What we had here were 9 calcium vacancies, and for each of them we calculated the outward shift of the neighbours and defect formation energy with SevenNet-0, using SevenNet 0.13.0.

```
crystal	crystal structure	defect	mean outward shift of neighbours (Å)	defect formation energy (eV)
SrCaF4	P4/mmm	Ca vacancy, cell of 47 atoms	0.32	11.96
Ca4Sb2O	I4/mmm	Ca vacancy (10-fold site), cell of 34 atoms	0.31	2.28
Ca2NF	R-3m	Ca vacancy, cell of 27 atoms	0.25	4.12
CaCuO2	P4/mmm	Ca vacancy, cell of 31 atoms	0.15	6.66
CaAg	Cmcm	Ca vacancy, cell of 23 atoms	0.06	1.64
CaMn2Te3	P-3m1	Ca vacancy, cell of 23 atoms	0.01	2.38
CaSi2	R-3m	Ca vacancy, cell of 47 atoms	0.00	1.06
CaMnSi	P4/nmm	Ca vacancy, cell of 23 atoms	-0.01	1.71
Ca2In8Ag	P4/mmm	Ca vacancy, cell of 32 atoms	-0.08	1.59
```

- Looking down the outward shift of the neighbours column, the Ca vacancy in SrCaF4 came out on top with 0.32 Å, while the Ca vacancy in Ca2In8Ag was at the other end with -0.08 Å.
- When we lined up outward shift of the neighbours against defect formation energy, the crystals with a larger outward shift of the neighbours mostly had a higher defect formation energy too, though not in every case.
- An exception we marked was the Ca vacancy in Ca4Sb2O. Its outward shift of the neighbours of 0.31 Å was larger than the 0.15 Å of the Ca vacancy in CaCuO2, but its defect formation energy of 2.28 eV came out lower than the 6.66 eV of the Ca vacancy in CaCuO2.

Each defect was neutral, and its energy counted atoms as exchanged with the pure elements.